For 8 crystals of the CsCl type, the table gives the lattice parameter a, Young's modulus and Poisson's ratio calculated with PBEsol in GPAW.

```
crystal  a (Å)  Young's modulus (GPa)  Poisson's ratio
TiOs     3.061                  364.4            0.274
AlNi     2.867                  204.1            0.305
CuPd     2.969                  143.2            0.370
InNi     3.096                  122.3            0.355
MnAu     3.150                  107.3            0.373
LaCd     3.860                   48.9            0.339
CePt     3.511                   41.8            0.436
CsCl     4.064                   28.1            0.255
```

In these data, Young's modulus and Poisson's ratio do not appear to be related in any clear way. The highest Poisson's ratio in the table belongs to CePt (0.436), the lowest to CsCl (0.255).